### Table of mean nearest-neighbour distance and surface energy for films with (100) faces

The table lists the mean nearest-neighbour distance and surface energy of 8 films with (100) faces. All values were calculated with PET-OMat-S+D3(BJ) in UPET.

```json
[
  {"crystal": "In4Se3(100)", "crystal structure": "Pnnm", "film": "12.1 Å", "mean nearest-neighbour distance (Å)": 2.781, "surface energy (J/m²)": 0.4},
  {"crystal": "Hg3Te2Se(100)", "crystal structure": "I-4m2", "film": "9.0 Å", "mean nearest-neighbour distance (Å)": 2.709, "surface energy (J/m²)": 0.3},
  {"crystal": "AlIn4As5(100)", "crystal structure": "I-4m2", "film": "6.4 Å", "mean nearest-neighbour distance (Å)": 2.596, "surface energy (J/m²)": 0.7},
  {"crystal": "Ga3SbAsP(100)", "crystal structure": "Imm2", "film": "6.0 Å", "mean nearest-neighbour distance (Å)": 2.454, "surface energy (J/m²)": 0.8},
  {"crystal": "Hf4P4C(100)", "crystal structure": "I4/mmm", "film": "9.1 Å", "mean nearest-neighbour distance (Å)": 2.386, "surface energy (J/m²)": 1.0},
  {"crystal": "Mg2SiSnN4(100)", "crystal structure": "I-4", "film": "4.7 Å", "mean nearest-neighbour distance (Å)": 1.904, "surface energy (J/m²)": 1.8},
  {"crystal": "AlGaO3(100)", "crystal structure": "C2/m", "film": "5.9 Å", "mean nearest-neighbour distance (Å)": 1.819, "surface energy (J/m²)": 0.7},
  {"crystal": "SiGeO4(100)", "crystal structure": "P-42_1m", "film": "6.5 Å", "mean nearest-neighbour distance (Å)": 1.771, "surface energy (J/m²)": 1.3}
]
```

The mean nearest-neighbour distance tends to fall as the surface energy rises. Some crystals do not follow this. Hf4P4C(100) and AlGaO3(100) do not fit the tendency. The surface energy is 1.0 J/m² for Hf4P4C(100) and 0.7 J/m² for AlGaO3(100). The mean nearest-neighbour distance is 2.386 Å for Hf4P4C(100) and 1.819 Å for AlGaO3(100), so the mean nearest-neighbour distance of Hf4P4C(100) is larger. The highest surface energy here is 1.8 J/m², for Mg2SiSnN4(100). The lowest is 0.3 J/m², for Hg3Te2Se(100).